# Computed band gaps for crystals of space group Cc

The table below collects the band gaps for 7 crystals of space group Cc, computed with revTPSS in VASP. These calculations start from structures relaxed earlier with another method, namely r2SCAN. The mean atomic mass column isn't a calculated result, since it simply follows from the formula.

<table>
<tr><th>crystal</th><th>band gap (eV)</th><th>mean atomic mass (u)</th></tr>
<tr><td>TiRuO3</td><td>0.892</td><td>39.39</td></tr>
<tr><td>Cu2SnTe3</td><td>0.000</td><td>104.77</td></tr>
<tr><td>Hf2N2O</td><td>2.434</td><td>80.20</td></tr>
<tr><td>SnO2</td><td>2.486</td><td>50.24</td></tr>
<tr><td>SiO2</td><td>6.079</td><td>20.03</td></tr>
<tr><td>Zr2N2O</td><td>2.099</td><td>45.29</td></tr>
<tr><td>GeO2</td><td>3.849</td><td>34.88</td></tr>
</table>

On the whole, mean atomic mass and band gap pull in opposite directions, in the sense that crystals whose mean atomic mass is higher mostly have a smaller band gap. Take Hf2N2O and TiRuO3, though. The mean atomic mass of Hf2N2O is higher, 80.20 u to 39.39 u, but its band gap, at 2.434 eV, is larger than the 0.892 eV of TiRuO3.